**Calculated density of states near the Fermi level, surface energy and work function for a set of films with (010) faces that contain molybdenum**

Below are PBEsol values of density of states near the Fermi level, surface energy and work function for 9 films with (010) faces that contain molybdenum, obtained with CP2K 2026.2.

| crystal | crystal structure | film | DOS within 0.2 eV of the Fermi level (states/eV per atom) | surface energy (J/m²) | work function (eV) |
|---|---|---|---|---|---|
| Mo2Si3Ge(010) | Amm2 | 4.6 Å | 0.630 | 2.205 | 4.39 |
| NbW2Mo2(010) | Fmmm | 4.5 Å | 0.978 | 3.109 | 4.65 |
| TiTaMo2(010) | Imm2 | 6.7 Å | 1.205 | 2.883 | 4.89 |
| TaMo3N4(010) | C2/m | 7.2 Å | 0.546 | 2.829 | 4.11 |
| TaNbW2Mo2(010) | Amm2 | 6.8 Å | 0.937 | 3.270 | 5.04 |
| WMo4(010) | Fmmm | 8.9 Å | 0.899 | 3.291 | 4.98 |
| TaW2Mo(010) | Cmm2 | 4.5 Å | 1.020 | 3.239 | 4.82 |
| Zr3MoC4(010) | C2/m | 8.1 Å | 0.332 | 3.097 | 3.42 |
| W2MoSi5Ge(010) | Cm | 6.8 Å | 0.713 | 2.418 | 4.53 |

TiTaMo2(010) has the highest density of states near the Fermi level (1.205 states/eV per atom), Zr3MoC4(010) the lowest (0.332 states/eV per atom). Density of states near the Fermi level and work function tend to increase together across the table. NbW2Mo2(010) and WMo4(010) run against this trend. The density of states near the Fermi level of NbW2Mo2(010) is higher (0.978 states/eV per atom against 0.899 states/eV per atom), but its work function is smaller (4.65 eV against 4.98 eV). The trend also fails for TiTaMo2(010) versus TaNbW2Mo2(010), where the higher density of states near the Fermi level of TiTaMo2(010) (1.205 states/eV per atom vs. 0.937 states/eV per atom) is accompanied by a smaller work function (4.89 eV vs. 5.04 eV). Averaged over the 5 crystals that contain tungsten, the density of states near the Fermi level is 0.909 states/eV per atom. The remaining crystals average 0.678 states/eV per atom.